Using UPET 0.3.1 with PET-OMAD-S, we calculated the heat capacity at 300 K, c-axis thermal expansion coefficient at 300 K, elastic constant C12 and maximum zone-centre phonon frequency without LO shift of 10 crystals of space group P6/mmm. Here are the numbers.

```
crystal  isobaric heat capacity at 300 K (J/(K·mol of atoms))  c-axis thermal expansion coefficient at 300 K (×10⁻⁶/K)  C12 (GPa)  max. phonon at Γ, no LO shift (cm⁻¹)
SrGa2                                                   25.11                                                       23       25.6                                223.45
SrZn5                                                   25.10                                                       16       41.5                                212.86
CaZn5                                                   24.93                                                        7       44.0                                232.59
YZn5                                                    24.67                                                       10       56.1                                248.84
MgB2                                                    16.00                                                        6       77.5                                742.64
Ti                                                      23.83                                                       28       78.2                                204.99
AlB2                                                    16.30                                                       19       97.3                                938.00
InNi                                                    24.19                                                       23      101.1                                244.89
CaPt5                                                   24.38                                                        4      122.6                                236.69
VB2                                                     15.17                                                        8      128.0                                931.71
```

As a rule of thumb for this table, the higher the heat capacity at 300 K, the lower the maximum zone-centre phonon frequency without LO shift, although the trend is not strict. For CaZn5 against Ti it works the other way: the higher heat capacity at 300 K belongs to CaZn5 (24.93 J/(K·mol of atoms) against 23.83 J/(K·mol of atoms)), but the maximum zone-centre phonon frequency without LO shift of CaZn5 is higher (232.59 cm⁻¹ against 204.99 cm⁻¹). The highest maximum zone-centre phonon frequency without LO shift in the table belongs to AlB2 (938.00 cm⁻¹), and the lowest to Ti (204.99 cm⁻¹).